We calculated electronic permittivity, Poisson's ratio and bulk modulus for 7 crystals that contain tellurium with PBE+D3(BJ) in VASP, and the results are collected in the table below.

| crystal | electronic relative permittivity | Poisson's ratio | bulk modulus (GPa) |
|---|---|---|---|
| LaTeCl (P6_3mc) | 6.4 | 0.327 | 43.4 |
| YTeCl (P6_3mc) | 6.6 | 0.272 | 21.5 |
| Al4TeSe2S (P3m1) | 7.2 | 0.247 | 30.4 |
| W2TeS3 (Pmc2_1) | 13.0 | 0.194 | 58.5 |
| WTeS (P6_3mc) | 14.8 | 0.182 | 60.9 |
| WTeS (R3m) | 15.0 | 0.215 | 60.6 |
| MoTeS (P6_3mc) | 16.5 | 0.196 | 59.4 |

In most cases a higher electronic permittivity goes along with a higher bulk modulus. Compare MoTeS with WTeS (P6_3mc): MoTeS has the higher electronic permittivity, 16.5 against 14.8, and still its bulk modulus is lower, 59.4 GPa against 60.9 GPa. The highest electronic permittivity in the table belongs to MoTeS, at 16.5, and the lowest to LaTeCl, at 6.4. The 3 crystals that contain tungsten have a mean electronic permittivity of 14.3, against 9.2 for the rest.